Using r2SCAN as implemented in the unnamed code, the maximum atomic spin moment and density of states near the Fermi level of 16 films that contain manganese were calculated. The results are shown below. Before these calculations, the structures were relaxed with PBEsol.

```
crystal	crystal structure	film	max. spin moment of an atom (μB)	DOS within 0.2 eV of the Fermi level (states/eV per atom)
MnCo3Ru2(001)	–	12 Å, Mn at the surface	3.623	1.032
MnAl2Co(110)	P4/mmm	4.0 Å	3.575	0.646
MnFe2Co(110)	P4mm	7.9 Å	3.537	0.852
MnCo2Si(110)	Heusler	3.9 Å	3.534	0.713
Mn2Fe2Co(100)	C2/m	17.2 Å	3.520	0.735
HfMnGe(10-10)	P-62m	22.6 Å	3.363	0.447
MnW(010)	Cmm2	4.2 Å	3.285	0.995
MnReGe2(001)	P2_1	14.4 Å	3.203	0.525
BaMn2P2(101)	I4/mmm	7.2 Å	2.994	0.528
Mn3Fe3Sn2(0001)	–	8 Å, Fe at the surface	2.787	0.987
MgMnMo2N4(11-20)	P-3m1	4.3 Å	2.787	0.442
MnP(100)	–	10 Å, P at the surface	2.660	0.486
YMn2GeC(100)	Cmcm	7.4 Å	2.499	0.495
MnCoTeC(100)	Pmn2_1	8.8 Å	2.468	0.423
NbMnSi2(001)	P2_1	14.3 Å	2.320	0.507
MnBe3(111)	Cu3Au type	11.2 Å	2.143	0.379
```

The maximum atomic spin moment is largest for MnCo3Ru2(001) and smallest for MnBe3(111), with values of 3.623 μB and 2.143 μB. As a rule, though with some exceptions, the crystals with the higher densities of states near the Fermi level also have the larger maximum atomic spin moments.

Not every pair follows the pattern. For MnW(010) and MnAl2Co(110), the densities of states near the Fermi level are 0.995 states/eV per atom and 0.646 states/eV per atom, so MnW(010) has the higher density of states near the Fermi level, yet the maximum atomic spin moments are 3.285 μB and 3.575 μB, and the maximum atomic spin moment of MnW(010) is the smaller one. Mn3Fe3Sn2(0001) and HfMnGe(10-10) form a further exception. The density of states near the Fermi level of Mn3Fe3Sn2(0001) is higher (0.987 states/eV per atom versus 0.447 states/eV per atom), while its maximum atomic spin moment (2.787 μB) is smaller than that of HfMnGe(10-10) (3.363 μB). Among the 6 crystals that contain cobalt, the maximum atomic spin moment averages 3.376 μB, while the others average 2.804 μB.